### Calculated maximum zone-centre phonon frequency without LO shift and minimum optical phonon frequency of crystals of three elements

The table below gives the maximum zone-centre phonon frequency without LO shift and minimum optical phonon frequency of 12 crystals of three elements, as calculated with PBEsol in SIESTA.

| crystal | max. phonon at Γ, no LO shift (cm⁻¹) | min. optical phonon at Γ (cm⁻¹) |
|---|---|---|
| Si3CO8 (Cmmm) | 959.1 | -642.48 |
| SnS2O6 (Pa-3) | 937.5 | -42.08 |
| GaIn3Se4 (I-42m) | 254.3 | -26.87 |
| AlGaBi2 (P-4m2) | 290.3 | 33.75 |
| Si6GeSn (P-42m) | 474.5 | 75.80 |
| Ba2PCl (R-3m) | 226.1 | 77.40 |
| BaSrO2 (R-3m) | 409.5 | 82.75 |
| BaZn2P2 (P-3m1) | 305.9 | 96.82 |
| KAl2Ga (F-43m) | 231.6 | 102.78 |
| HfWN2 (P-6m2) | 586.5 | 133.80 |
| ZnSiN2 (P3m1) | 1003.2 | 165.31 |
| TaNb2N3 (R32) | 581.0 | 247.25 |

The minimum optical phonon frequency and the maximum zone-centre phonon frequency without LO shift do not appear to be related in any systematic way here.

Where a phonon frequency in the table carries a negative sign, the frequency is in fact imaginary. The structure is then unstable in the form considered.